Listed below are 12 hydrogen interstitials in crystals that contain carbon with their defect formation energy and density of states near the Fermi level, as obtained from PBEsol calculations in VASP.

\begin{tabular}{lrrrr}
\hline
crystal & crystal structure & defect & defect formation energy (eV) & DOS within 0.4 eV of the Fermi level (states/eV per atom) \\
\hline
Si3GeSnC3 & R3m & H interstitial, cell of 33 atoms & 0.375 & 0.114 \\
Si4Ge3C & Amm2 & H interstitial, cell of 33 atoms & -1.301 & 0.139 \\
Si9SnC2 & Cm & H interstitial, cell of 37 atoms & 0.114 & 0.154 \\
Si5GeC2 & Amm2 & H interstitial, cell of 33 atoms & 0.815 & 0.199 \\
Zr2CS & P6\_3/mmc & H interstitial, cell of 33 atoms & 0.964 & 0.241 \\
HfTa4C5 & C2/m & H interstitial, cell of 31 atoms & 1.710 & 0.275 \\
TaC & rock salt & H interstitial, cell of 33 atoms & 1.903 & 0.286 \\
TaSiC2 & P3m1 & H interstitial, cell of 37 atoms & 0.724 & 0.293 \\
TaNbC2 & R-3m & H interstitial, cell of 29 atoms & 1.639 & 0.313 \\
NbC & zinc blende & H interstitial, cell of 33 atoms & -0.234 & 0.468 \\
VC & rock salt & H interstitial, cell of 33 atoms & 1.480 & 0.500 \\
V2C & CdI2 type & H interstitial, +2.25\% biaxial strain in the (0001) plane, cell of 28 atoms & -0.808 & 0.613 \\
\hline
\end{tabular}

From these values, no systematic dependence of the density of states near the Fermi level on the defect formation energy can be identified. Of all entries, the H interstitial in V2C has the highest density of states near the Fermi level, at 0.613 states/eV per atom, and the H interstitial in Si3GeSnC3 the lowest, at 0.114 states/eV per atom. Neutral defects are considered, with energies referenced to the pure elements for the atoms exchanged.